### Computed volume per atom and density in crystals that contain nitrogen

For 12 crystals that contain nitrogen I calculated the volume per atom and density with PET-OMAD-S, using UPET, and the following table sets out the results. One column differs from the others: the mean atomic mass is given by the formula, not by the calculations.

| crystal | mean atomic mass (u) | volume per atom (Å³) | density (g/cm³) |
|---|---|---|---|
| WMoN2 (P-6m2) | 77 | 9.885 | 12.927 |
| ZrHf2CN2 (I4mm) | 81 | 11.797 | 11.454 |
| HfNbN2 (P4/mmm) | 75 | 10.921 | 11.382 |
| VWCN (R3m) | 65 | 9.519 | 11.374 |
| HfTi2Ta2NbN6 (Pmm2) | 68 | 10.292 | 10.932 |
| ZrHfAlN3 (I4mm) | 56 | 10.730 | 8.736 |
| Zr2HfTi3N6 (C2/m) | 49 | 10.581 | 7.697 |
| BSbN2 (P-4m2) | 40 | 10.314 | 6.464 |
| SiGe5N8 (F-43m) | 36 | 9.652 | 6.185 |
| ScAlInN3 (P3m1) | 38 | 10.658 | 5.941 |
| YSc3Al3In2N9 (P31m) | 37 | 10.826 | 5.628 |
| SiC2N4 (Pn-3m) | 15 | 21.217 | 1.209 |

If we sort the table by volume per atom, VWCN comes at one end with 9.519 Å³ and SiC2N4 at the other with 21.217 Å³. Knowing the volume per atom of a crystal in this table tells us little about its density. I will use a simple relation: density equals mean atomic mass over volume per atom. Taking u and Å³, a factor of 1.6605 converts the result to g/cm³. For VWCN and SiGe5N8 the volume per atom is nearly the same, 9.519 Å³ and 9.652 Å³, whereas the density is clearly different, 11.374 g/cm³ and 6.185 g/cm³.